The table lists the density and volume per atom of 15 crystals that contain fluorine, calculated with PET-OMat-S in UPET. The mean atomic mass column derives from the formula of each crystal, not from the calculations.

```
crystal           structure  density (g/cm³)  mean atomic mass (u)  volume per atom (Å³)
MnTlF3     cubic perovskite             6.54                 63.26                 16.07
YF3                   Fm-3m             5.57                 36.48                 10.88
NiSnPF               P4/mmm             5.42                 56.84                 17.41
K2TlAgF6              Fm-3m             4.41                 50.44                 18.99
Cd3Br4F2             I4/mmm             4.05                 77.20                 31.67
CsLiCdF4             P4/mmm             3.69                 46.89                 21.12
CsNaF2               P4/mmm             3.52                 48.47                 22.90
MgF2               fluorite             3.31                 20.77                 10.41
FeF3              ReO3 type             3.15                 28.21                 14.88
K2MgMnF6               C2/m             3.11                 27.14                 14.49
Na2LiMnF6             Fm-3m             3.04                 22.18                 12.11
ZrMnF6                Fm-3m             3.00                 32.52                 18.02
MgZrF6                Fm-3m             2.91                 28.69                 16.40
CaHF           half-Heusler             2.42                 20.03                 13.75
LiVF3              P6_3/mmc             2.22                 22.98                 17.17
```

Of all entries, Cd3Br4F2 reaches the largest volume per atom (31.67 Å³), while MgF2 shows the smallest (10.41 Å³). The table shows a tendency for the mean atomic mass to increase along with the volume per atom. Counter to this tendency, the mean atomic mass of LiVF3 (22.98 u) is lower than that of YF3 (36.48 u), even though the volume per atom of LiVF3 is larger (17.17 Å³ vs 10.88 Å³). The comparison of CsLiCdF4 with MnTlF3 gives another counterexample. Although CsLiCdF4 has the larger volume per atom of the two (21.12 Å³ against 16.07 Å³), its mean atomic mass is lower than that of MnTlF3, at 46.89 u against 63.26 u. A close match in volume per atom (17.41 Å³ for NiSnPF, 17.17 Å³ for LiVF3) comes with a clear difference in mean atomic mass (56.84 u for NiSnPF, 22.98 u for LiVF3).